Table of elastic constant C44, shear modulus and elastic constant C13 for crystals of space group P-6m2

Using VASP 6.6.1, the elastic constant C44, shear modulus and elastic constant C13 of the 10 crystals of space group P-6m2 collected in this table were computed with PBEsol.

| crystal | C44 (GPa) | shear modulus (GPa) | C13 (GPa) |
|---|---|---|---|
| NiRu5 | 151.83 | 174.97 | 181.6 |
| HfNbN2 | 150.66 | 177.36 | 164.4 |
| NiRu2Mo | 112.79 | 119.88 | 192.5 |
| TaVC2 | 110.24 | 147.18 | 218.8 |
| Mg5HgO6 | 54.67 | 23.03 | 77.6 |
| NiCu3 | 51.03 | 66.25 | 105.0 |
| YZrHf2 | 42.94 | 47.96 | 51.3 |
| Pb3Te2Se | 31.59 | 20.57 | 36.2 |
| Au3Pd | 25.74 | 36.92 | 132.7 |
| CsSr2AsCl2 | 11.64 | 13.12 | 12.3 |

Crystals with a higher elastic constant C44 tend to have a higher shear modulus as well. One deviation concerns Mg5HgO6 and YZrHf2, where the elastic constant C44 is higher for Mg5HgO6 (54.67 GPa, compared with 42.94 GPa for YZrHf2) but the shear modulus of Mg5HgO6 (23.03 GPa) is lower than that of YZrHf2 (47.96 GPa). Across the table, the shear modulus ranges from 13.12 GPa for CsSr2AsCl2 to 177.36 GPa for HfNbN2.